### Computed defect formation energy and outward shift of the neighbours of point defects in crystals that contain phosphorus

Using PBE within the unnamed code, we calculated the defect formation energy and outward shift of the neighbours of 16 point defects in crystals that contain phosphorus. The results are collected in the table.

| crystal | crystal structure | defect | defect formation energy (eV) | mean outward shift of neighbours (Å) |
|---|---|---|---|---|
| MoP | WC type | P vacancy, cell of 35 atoms | 3.010 | 0.013 |
| Co3Ni3P4 | Pmm2 | P vacancy (next to 4 Co and 3 Ni), cell of 29 atoms | 1.895 | 0.077 |
| NbCrW2P2 | P4mm | Cr-on-Nb antisite, cell of 24 atoms | 0.928 | -0.040 |
| Al4SbAs2P | P-42m | As-on-Sb antisite, cell of 64 atoms | -0.898 | -0.138 |
| AlIn3P4 | P-43m | In-on-P antisite, cell of 32 atoms | 3.054 | 0.182 |
| SnP3 | R-3m | Sn-on-P antisite, cell of 32 atoms | 0.579 | 0.180 |
| LaFe4P12 | Im-3 | Fe vacancy, cell of 33 atoms | 3.898 | 0.036 |
| Ca4BiPO | I4mm | P vacancy, cell of 34 atoms | 4.013 | 0.053 |
| Nb4AsP3 | C2 | As-on-Nb antisite (site 2 of 3), cell of 32 atoms | 4.127 | 0.059 |
| Ga4Sb2AsP | Pm | P-on-Ga antisite (site 1 of 4), cell of 32 atoms | 1.827 | 0.027 |
| Al2AsP | R-3m | Al-on-P antisite, cell of 52 atoms | 1.752 | 0.277 |
| Al3InSb2P2 | Cm | In-on-Al antisite (site 1 of 3), cell of 32 atoms | 0.542 | 0.137 |
| AlGaPN | Pmm2 | Al vacancy, cell of 31 atoms | 3.748 | 0.348 |
| Ga3As2P | I-4m2 | As-on-P antisite, cell of 30 atoms | 0.127 | 0.069 |
| AlIn3P3N | Amm2 | In vacancy (next to 2 N and 2 P), cell of 31 atoms | 4.026 | 0.223 |
| MoPBr | – | P-on-Br antisite, sheet, cell of 36 atoms | -0.088 | 0.054 |

Of all entries, the Al vacancy in AlGaPN shows the largest outward shift of the neighbours, 0.348 Å, whereas the outward shift of the neighbours of the As-on-Sb antisite in Al4SbAs2P, -0.138 Å, is the smallest. No consistent trend connects the outward shift of the neighbours with the defect formation energy in the present data. The mean outward shift of the neighbours is 0.171 Å for the 6 crystals that contain aluminium and 0.053 Å for all others. Defect energies are reported for neutral defects, with atoms exchanged against the pure elements.